Crystals that contain oxygen, with calculated density, effective electron mass and band gap

This table holds calculated density, effective electron mass and band gap for 11 crystals that contain oxygen. The method was PBE, and the program CP2K.

```
crystal	structure	density (g/cm³)	electron mass (mₑ)	band gap (eV)
SiGeN2O	Cm	3.676	0.460	3.323
La2LuAlO6	Cm	6.384	0.445	3.184
LaY3Zr4O14	R-3m	5.500	0.739	3.183
Ca2ScTaO6	Pmm2	5.005	1.116	2.912
Ca2TiSnO6	I4/m	4.599	0.602	2.772
Na3NbO8	I-42m	3.039	1.725	2.740
ScNbPb2O6	Amm2	7.474	0.790	2.729
Ba4Hf2TiSnO12	I4/mmm	7.283	0.647	2.657
Ta3NbO10	Amm2	5.410	0.884	2.653
Cd2SeSO8	C2/m	4.388	0.441	1.784
Sc3BiSe2O4	Amm2	5.738	0.713	0.832
```

A plot of the band gap against the density for these crystals would show no clear trend. The density ranges from 3.039 g/cm³ for Na3NbO8 to 7.474 g/cm³ for ScNbPb2O6.

These results say nothing about whether every crystal listed can be synthesised. Several exist only on paper.